**Calculated values of maximum atomic spin moment and gap between filled and empty levels, point defects in crystals that contain sulfur**

The table lists the maximum atomic spin moment and gap between filled and empty levels of 8 point defects in crystals that contain sulfur, calculated with PBEsol in CP2K.

| crystal | crystal structure | defect | max. spin moment of an atom (μB) | gap between filled and empty levels (eV) |
|---|---|---|---|---|
| Zr3Se2S4 | – | Se vacancy, sheet, cell of 26 atoms | 0.00 | 0.000 |
| Co3Sn2S2 | R-3m | 25% Sb | 0.57 | 0.000 |
| HfTiSO | P3m1 | O vacancy, cell of 35 atoms | 0.00 | 0.000 |
| Zn4SeS3 | Pm | 6.25% In | 0.42 | 0.000 |
| FeAg2SnS4 | Fmm2 | Ge-doped, cell of 32 atoms | 3.25 | 0.079 |
| Cu2ZnSnS4 | I-4 | Cr-doped, cell of 32 atoms | 2.56 | 0.251 |
| NbCu3S4 | P-43m | Co-doped, cell of 32 atoms | 1.66 | 0.372 |
| SrSO3 | P2_1/m | V-doped, cell of 30 atoms | 0.95 | 1.051 |

There is a positive tendency: where the maximum atomic spin moment is larger, the gap between filled and empty levels is usually larger. The tendency does not hold for Ge-doped FeAg2SnS4 and V-doped SrSO3. Although Ge-doped FeAg2SnS4 has a larger maximum atomic spin moment (3.25 μB against 0.95 μB), its gap between filled and empty levels is smaller (0.079 eV against 1.051 eV).